### Crystals that contain oxygen: band gap, density and volume per atom

Using optB88-vdW in SIESTA, we calculated the band gap, density and volume per atom of 14 crystals that contain oxygen, and the results are listed below. Mean atomic mass needs no calculation of the crystal. It is fixed by the formula.

| crystal | band gap (eV) | density (g/cm³) | mean atomic mass (u) | volume per atom (Å³) |
|---|---|---|---|---|
| Ta2O5 (Pmm2) | 1.88 | 8.29 | 63 | 12.6 |
| CdCuSn2O4 (P4mm) | 0.00 | 5.91 | 60 | 16.8 |
| ZnCd3O4 (Pm-3m) | 0.00 | 7.70 | 58 | 12.6 |
| Cd2SnO4 (Pbam) | 0.25 | 7.26 | 58 | 13.3 |
| ZrHf2SnO8 (Cm) | 3.32 | 6.68 | 58 | 14.4 |
| LuScCl2O2 (P4mm) | 3.84 | 5.56 | 54 | 16.1 |
| Sr2TiBiO6 (P4/mmm) | 0.00 | 6.07 | 53 | 14.4 |
| HfGeO4 (P2/c) | 2.96 | 6.89 | 53 | 12.6 |
| Rb2Zr2O5 (P4/mmm) | 1.81 | 4.73 | 48 | 16.9 |
| LaScO3 (R-3c) | 4.02 | 5.73 | 46 | 13.4 |
| TiWO5 (I4mm) | 0.70 | 4.19 | 45 | 17.6 |
| ZnO (zinc blende) | 0.91 | 5.55 | 41 | 12.2 |
| Sc2TiGeO6 (R3) | 1.99 | 4.22 | 31 | 12.1 |
| CoH2O2 (P-3m1) | 0.00 | 3.98 | 19 | 7.7 |

Knowing the volume per atom of a crystal in this set tells you little about its band gap. Of the crystals listed, 3 contain scandium. Their mean band gap is 3.28 eV, while the others have a mean of 1.08 eV.